# Calculated formation energy and mean nearest-neighbour distance for crystals of space group R3

Values of formation energy and mean nearest-neighbour distance for 12 crystals of space group R3. They were calculated in SIESTA with PBE. Mean atomic mass comes from the formula alone, not from the calculations.

| crystal | formation energy (eV/atom) | mean atomic mass (u) | mean nearest-neighbour distance (Å) |
|---|---|---|---|
| Ga3InO6 | -1.6931 | 42.00 | 1.9863 |
| Al2GaInSe6 | -0.6437 | 71.23 | 2.5886 |
| CuAuSn2 | -0.0182 | 124.48 | 2.6942 |
| Ru4Ge3Pb | 0.0617 | 103.67 | 2.5379 |
| Ru4Ge3Sn | -0.1192 | 92.61 | 2.5283 |
| LaFeBi2O6 | -1.7146 | 70.87 | 2.1767 |
| NiAuSn2 | -0.0821 | 123.27 | 2.6591 |
| LaScAl2O6 | -3.2441 | 33.38 | 1.9816 |
| AlBi3O6 | -1.4824 | 74.99 | 2.1024 |
| ZnCdSiGeO6 | -1.6408 | 37.45 | 1.9018 |
| Ti2ZnNiO6 | -2.4063 | 31.58 | 1.9136 |
| ScTiBi2O6 | -2.2296 | 60.68 | 2.0981 |

Mean atomic mass and mean nearest-neighbour distance tend to rise together. Where the mean atomic mass is higher, the mean nearest-neighbour distance is mostly larger. Ru4Ge3Sn goes against this: its mean atomic mass is higher than that of Al2GaInSe6 (92.61 u against 71.23 u), yet its mean nearest-neighbour distance is smaller (2.5283 Å against 2.5886 Å). The mean nearest-neighbour distance of CuAuSn2 is 2.6942 Å, the largest here. The mean nearest-neighbour distance of ZnCdSiGeO6 is 1.9018 Å, the smallest here.